The table below lists the distance to the site's neighbours and change in volume per atom of 13 tin-doped crystals, all calculated with r2SCAN in the unnamed plane-wave code.

| crystal | crystal structure | defect | mean distance to neighbours (Å) | change in volume (%) |
|---|---|---|---|---|
| KNbO3 | Amm2 | Sn-doped, cell of 40 atoms | 2.071 | 0.0 |
| GaInN2 | Cm | Sn-doped, cell of 36 atoms | 2.101 | 2.3 |
| Sc3InN4 | C2/m | Sn-doped, cell of 32 atoms | 2.236 | -0.4 |
| YSc3Al2N6 | C2 | Sn-doped, cell of 36 atoms | 2.237 | 0.9 |
| TiFe4Si3 | P4/mmm | Sn-doped, cell of 32 atoms | 2.470 | 2.8 |
| FeCo2Ge | Heusler | Sn-doped, cell of 32 atoms | 2.553 | 1.8 |
| GaCuHg2Se4 | I-4 | Sn-doped, cell of 40 atoms | 2.644 | 1.9 |
| InAs | zinc blende | Sn-doped, cell of 32 atoms | 2.687 | 1.0 |
| In2GeTe | I-42d | Sn-doped, cell of 32 atoms | 2.763 | 1.4 |
| InSb | wurtzite | Sn-doped, cell of 36 atoms | 2.787 | -0.1 |
| Ga2TeSe2 | I4_1md | Sn-doped, cell of 40 atoms | 2.789 | 1.3 |
| Bi | R-3m | Sn-doped, cell of 32 atoms | 3.289 | -0.2 |
| In | hcp | Sn-doped, cell of 36 atoms | 3.339 | 0.0 |

Sn-doped TiFe4Si3 has the largest change in volume per atom in the table at 2.8 %, while Sn-doped Sc3InN4 has the smallest at -0.4 %. There is no obvious connection between the change in volume per atom and the distance to the site's neighbours across these crystals.